Point defects in crystals that contain aluminium: distance to the site's neighbours and change in volume per atom

The table lists the distance to the site's neighbours and change in volume per atom of 11 point defects in crystals that contain aluminium. The values were calculated with PBEsol in Quantum ESPRESSO.

| crystal | crystal structure | defect | mean distance to neighbours (Å) | change in volume (%) |
|---|---|---|---|---|
| TiAl4Cu | I4/mmm | 25% Ge | 2.63 | -2.6 |
| AlGa2In3P6 | P3m1 | Si-doped, cell of 36 atoms | 2.31 | -0.3 |
| ScAlN2 | P3m1 | 16.7% Si | 1.90 | -0.1 |
| AlP | zinc blende | Ga-doped, cell of 32 atoms | 2.36 | -0.1 |
| TiAlRu2 | Heusler | Li-doped, cell of 32 atoms | 2.65 | 0.2 |
| Ti3Al2Cu2 | I4mm | 10% Pt | 2.72 | 0.8 |
| MnAl6 | Cmcm | Ru-doped, cell of 28 atoms | 2.58 | 0.9 |
| BaAl9Fe2 | P6/mmm | 25% Au | 2.60 | 3.2 |
| Al2Ni | CdI2 type | 12.5% Cd | 2.64 | 3.6 |
| ScAl2In2N5 | R3m | 25% Cd | 2.19 | 4.1 |
| GaAlN2 | P3m1 | Pb-doped, cell of 32 atoms | 2.21 | 4.2 |

Of the crystals in the table, Pb-doped GaAlN2 has the largest change in volume per atom, at 4.2 %. TiAl4Cu with 25% Ge has the smallest, at -2.6 %. In this table, the distance to the site's neighbours and the change in volume per atom show no clear relation. The table holds 3 crystals that contain titanium. The mean change in volume per atom is -0.5 % for these and 1.9 % for the rest.